# A table of density of states near the Fermi level and mean nearest-neighbour distance for single layers

The table below lists the density of states near the Fermi level and mean nearest-neighbour distance of 7 single layers, calculated with PW91 in VASP 6.6.1.

```
crystal	DOS within 0.2 eV of the Fermi level (states/eV per atom)	mean nearest-neighbour distance (Å)
NbTe2	0.8	2.816
ReTe2	0.7	2.711
CrTe2	0.7	2.700
WTeSe	0.3	2.638
NbWSe2S2	0.6	2.488
NbMoS4	0.5	2.435
ZnAl2S4	0.2	2.277
```

Where the mean nearest-neighbour distance is larger, the density of states near the Fermi level is usually higher too. An exception is WTeSe: its mean nearest-neighbour distance is larger than that of NbWSe2S2 (2.638 Å against 2.488 Å), yet its density of states near the Fermi level is lower (0.3 states/eV per atom against 0.6 states/eV per atom). Mean density of states near the Fermi level: 0.4 states/eV per atom for the 3 crystals that contain sulfur, 0.6 states/eV per atom for all others. NbTe2 has the highest density of states near the Fermi level, 0.8 states/eV per atom, and ZnAl2S4 the lowest, 0.2 states/eV per atom.